## Computed mean nearest-neighbour distance and effective electron mass for a set of crystals that contain scandium

We collect here the mean nearest-neighbour distance and effective electron mass of 17 crystals that contain scandium. Each value was computed with PBE using VASP.

| crystal | structure | mean nearest-neighbour distance (Å) | electron mass (mₑ) |
|---|---|---|---|
| Sc2GeTe3Se | Imm2 | 2.7886 | 0.5 |
| La3ScCo4Te4 | P-43m | 2.7462 | 0.7 |
| La3Sc2InN6 | P3m1 | 2.4097 | 0.6 |
| YSc2In2N5 | Imm2 | 2.2945 | 0.3 |
| Sc4GaInN6 | Pmmm | 2.2331 | 0.4 |
| Sc4GaN5 | R-3m | 2.2305 | 0.3 |
| ScGaInN3 | Imm2 | 2.1850 | 0.1 |
| Y3Sc2In3N8 | Pm | 2.1734 | 0.2 |
| LaScO3 | P6_3/mmc | 2.1453 | 1.0 |
| Sc3Al2N5 | Immm | 2.1348 | 0.3 |
| ScAlN2 | R-3m | 2.1278 | 0.4 |
| YScAlN3 | I4mm | 2.0689 | 0.2 |
| ScAlN2 | P-6m2 | 2.0466 | 0.3 |
| LuScAlInO6 | R3 | 2.0183 | 0.4 |
| ScAlInN3 | Cm | 1.9866 | 0.3 |
| ScAl2BN4 | Pm | 1.7625 | 0.5 |
| BaScAlB2O7 | R3 | 1.5904 | 0.6 |

The mean nearest-neighbour distance ranges from 1.5904 Å for BaScAlB2O7 to 2.7886 Å for Sc2GeTe3Se. The table shows no clear relation between the effective electron mass and the mean nearest-neighbour distance.